## Computed elastic constant C12 and maximum zone-centre phonon frequency without LO shift of crystals that contain gallium

Here we list elastic constant C12 and maximum zone-centre phonon frequency without LO shift for 18 crystals that contain gallium. The calculations used SevenNet-l3i5+D3(BJ) and were run in SevenNet.

| crystal | C12 (GPa) | max. phonon at Γ, no LO shift (cm⁻¹) |
|---|---|---|
| GaIn3Te2Se2 (P3m1) | 23 | 239.72 |
| GaIn4Sb5 (I-4) | 33 | 195.15 |
| GaInSe2 (R3m) | 34 | 258.41 |
| Ga3InSe4 (P3m1) | 34 | 279.29 |
| GaInSeS (P-6m2) | 35 | 288.73 |
| Ga3InS4 (P3m1) | 40 | 323.32 |
| Ga3In4As7 (R3m) | 40 | 236.58 |
| Li2AlGaGe2 (R3m) | 50 | 347.62 |
| GaInS3 (R3c) | 85 | 342.43 |
| ScGaCu2O4 (P-3m1) | 87 | 748.49 |
| GaIn4N5 (I-4) | 102 | 576.78 |
| Ga3In2N5 (R3m) | 106 | 662.26 |
| YGaIn4N6 (P3) | 115 | 581.49 |
| Y2GaInN4 (P-42m) | 118 | 606.75 |
| Sc4GaN5 (R-3m) | 137 | 710.92 |
| ScGa2InO6 (P-3m1) | 143 | 644.46 |
| GaN (zinc blende) | 147 | 529.09 |
| ScAlGa2O6 (R3) | 170 | 677.93 |

The table shows a trend. Where the maximum zone-centre phonon frequency without LO shift is higher, the elastic constant C12 is mostly higher. One exception is ScGaCu2O4. It has a higher maximum zone-centre phonon frequency without LO shift than GaN (748.49 cm⁻¹ against 529.09 cm⁻¹), but its elastic constant C12 is lower (87 GPa against 147 GPa).